A table of Fermi velocity and mean nearest-neighbour distance for crystals with the rock-salt structure

Here are the Fermi velocity and mean nearest-neighbour distance I calculated for 7 crystals with the rock-salt structure, using PBEsol+SOC as implemented in VASP. Unlike the other columns, the mean atomic mass was not calculated but simply taken from the formula.

| crystal | mean Fermi velocity (×10⁵ m/s) | mean nearest-neighbour distance (Å) | mean atomic mass (u) |
|---|---|---|---|
| AgF | 2.155 | 2.4398 | 63.43 |
| CdSe | 3.984 | 2.8197 | 95.69 |
| CdTe | 5.379 | 3.0044 | 120.00 |
| ZnTe | 6.182 | 2.8319 | 96.49 |
| LaTe | 6.494 | 3.1949 | 133.25 |
| InTe | 10.103 | 3.0823 | 121.21 |
| GaTe | 11.656 | 2.9048 | 98.66 |

Every crystal holds the same place whether the table is sorted by mean nearest-neighbour distance or by mean atomic mass. Of all the crystals in the table, LaTe has the largest mean nearest-neighbour distance, at 3.1949 Å, while AgF has the smallest, at 2.4398 Å.